Films with (010) faces: computed work function and maximum atomic spin moment

For 8 films with (010) faces, the work function and maximum atomic spin moment were calculated with PBEsol using VASP 6.6.1. The values are given below.

```json
[
  {"crystal": "Co5Ir(010)", "crystal structure": "Cmmm", "film": "15.8 Å", "work function (eV)": 4.734, "max. spin moment of an atom (μB)": 1.774},
  {"crystal": "FeNiB2(010)", "crystal structure": "P2_1/m", "film": "9.0 Å", "work function (eV)": 5.144, "max. spin moment of an atom (μB)": 1.228},
  {"crystal": "Fe3Co5Ni5Ru2(010)", "crystal structure": "–", "film": "9 Å, Ru at the surface", "work function (eV)": 5.043, "max. spin moment of an atom (μB)": 2.589},
  {"crystal": "CrSb2(010)", "crystal structure": "Pnnm", "film": "16.9 Å", "work function (eV)": 4.601, "max. spin moment of an atom (μB)": 3.296},
  {"crystal": "Fe3Co(010)", "crystal structure": "Immm", "film": "5.9 Å", "work function (eV)": 4.938, "max. spin moment of an atom (μB)": 2.671},
  {"crystal": "MnFeP2(010)", "crystal structure": "Pmn2_1", "film": "15.5 Å", "work function (eV)": 4.923, "max. spin moment of an atom (μB)": 1.944},
  {"crystal": "Fe3Co2(010)", "crystal structure": "Fmmm", "film": "4.0 Å", "work function (eV)": 4.930, "max. spin moment of an atom (μB)": 2.800},
  {"crystal": "NbMn(010)", "crystal structure": "Cmmm", "film": "6.7 Å", "work function (eV)": 4.430, "max. spin moment of an atom (μB)": 1.944}
]
```

The smallest work function is obtained for NbMn(010) (4.430 eV) and the largest work function for FeNiB2(010) (5.144 eV). No clear relation between work function and maximum atomic spin moment is seen in this table. Averaged over the 5 crystals that contain iron, the work function comes to 4.996 eV, while the other crystals give a mean of 4.588 eV. MnFeP2(010) and Fe3Co2(010) have almost the same work function (4.923 eV and 4.930 eV), but clearly differ in maximum atomic spin moment (1.944 μB and 2.800 μB).